The table below contains 13 crystals of three elements. For each of them it gives the density and Poisson's ratio, which were calculated with PET-OMAD-S using UPET.

| crystal | density (g/cm³) | Poisson's ratio |
|---|---|---|
| CaAsP2 (C2/m) | 3.6 | 0.252 |
| GaAlP2 (I-42d) | 3.2 | 0.270 |
| GaInF6 (R-3) | 4.6 | 0.081 |
| La2PSe (P4/mmm) | 5.9 | 0.351 |
| Pd4Te5Se3 (P3m1) | 8.2 | 0.350 |
| Si3Ge5Sn2 (Cm) | 4.8 | 0.275 |
| TaNbN2 (C2) | 11.7 | 0.239 |
| La3PbS4 (Pm-3m) | 6.3 | 0.370 |
| ScInS2 (P6_3/mmc) | 4.3 | 0.257 |
| Ta2SiGe (Immm) | 12.1 | 0.341 |
| W5Mo2C7 (Cm) | 13.8 | 0.222 |
| Si3SnC4 (R3m) | 4.5 | 0.206 |
| MgGa2P2 (P6_3/mmc) | 3.9 | 0.256 |

Of all crystals in the table, La3PbS4 has the highest Poisson's ratio (0.370) and GaInF6 the lowest (0.081). Knowing the Poisson's ratio of a crystal in this set does not tell you much about its density.